Films that contain yttrium: band gap, electron affinity and ionisation energy

Listed in this table are 13 films that contain yttrium, together with their band gap, electron affinity and ionisation energy. All values were calculated with PBE using CP2K. The crystal structures had previously been relaxed with PBEsol, and these calculations were made on the relaxed structures.

| crystal | crystal structure | film | band gap (eV) | electron affinity (eV) | ionisation energy (eV) |
|---|---|---|---|---|---|
| Y2Sc3N5(100) | – | 10 Å, Y at the surface | 0.28 | 2.8 | 3.09 |
| RbYCdAs2(010) | Cmc2_1 | 22.5 Å | 0.39 | 3.0 | 3.44 |
| YSc3InN5(110) | I4mm | 9.2 Å | 0.73 | 2.8 | 3.52 |
| YAgTe2(100) | P-42_1m | 13.8 Å | 0.88 | 4.4 | 5.27 |
| YSc2In2N5(010) | Immm | 4.7 Å | 1.00 | 3.0 | 3.99 |
| YSc2InN4(100) | I-4m2 | 11.6 Å | 1.01 | 2.7 | 3.73 |
| Y3AlN4(11-20) | R-3m | 6.7 Å | 1.18 | 1.8 | 2.98 |
| YGaO3(001) | C2/m | 12.0 Å | 1.90 | 4.7 | 6.57 |
| LaYV2O8(100) | I-4m2 | 10.9 Å | 2.78 | 4.3 | 7.07 |
| Y2TeO6(10-11) | R-3 | 19.5 Å | 2.79 | 3.1 | 5.93 |
| NaYSO(11-20) | P3m1 | 8.5 Å | 2.80 | 2.0 | 4.80 |
| LaYO3(010) | C2/m | 3.8 Å | 2.82 | 1.4 | 4.20 |
| YTaO4(010) | P2/c | 5.4 Å | 4.72 | 3.0 | 7.72 |

Of the crystals in the table, YTaO4(010) has the largest band gap, at 4.72 eV, and Y2Sc3N5(100) the smallest, at 0.28 eV. The ionisation energy generally increases with the band gap. Where the band gap is larger, the ionisation energy is for the most part higher too. An exception is found in LaYO3(010) and YGaO3(001). The band gap of LaYO3(010) is larger (2.82 eV against 1.90 eV), but its ionisation energy, at 4.20 eV, is lower than that of YGaO3(001), at 6.57 eV. Averaged over the 6 crystals that contain oxygen, the band gap amounts to 2.97 eV. For the others, the average is 0.78 eV. With respect to band gap, LaYV2O8(100) and LaYO3(010) are almost alike, at 2.78 eV and 2.82 eV. With respect to ionisation energy, they are not: 7.07 eV against 4.20 eV.